For 15 crystals of space group Imm2 that contain nitrogen, we calculated the band gaps with LDA, using GPAW, and the results are collected in the table below. Unlike the other columns, the mean atomic mass comes from the formula rather than from the calculations.

\begin{tabular}{lrr}
\hline
crystal & band gap (eV) & mean atomic mass (u) \\
\hline
Ge2N2O & 2.7 & 37.9 \\
P3N5 & 2.6 & 20.4 \\
ScAlGaN3 & 1.6 & 30.6 \\
YScInN3 & 1.1 & 48.5 \\
YScBN3 & 0.8 & 31.1 \\
Sc3AlInN5 & 0.7 & 34.7 \\
B3PN2 & 0.5 & 15.2 \\
YScAlN3 & 0.4 & 33.8 \\
TaNbN2 & 0.4 & 75.5 \\
LuScAlN3 & 0.2 & 48.2 \\
TiNbVN3 & 0.0 & 39.0 \\
ZrHf3N4 & 0.0 & 85.3 \\
WMo3N4 & 0.0 & 66.0 \\
Bi3N5 & 0.0 & 87.1 \\
In3As2N & 0.0 & 84.7 \\
\hline
\end{tabular}

The band gap and the mean atomic mass largely run against each other, so a larger band gap mostly comes with a lower mean atomic mass. An exception is Ge2N2O: its band gap is larger than that of B3PN2 (2.7 eV against 0.5 eV), yet its mean atomic mass is higher (37.9 u against 15.2 u). Another case that runs against the trend involves YScInN3 and YScAlN3. Although the band gap of YScInN3 is larger (1.1 eV versus 0.4 eV), its mean atomic mass (48.5 u) is higher than that of YScAlN3 (33.8 u). It is usual for LDA to give band gaps that are smaller than those found by measurement.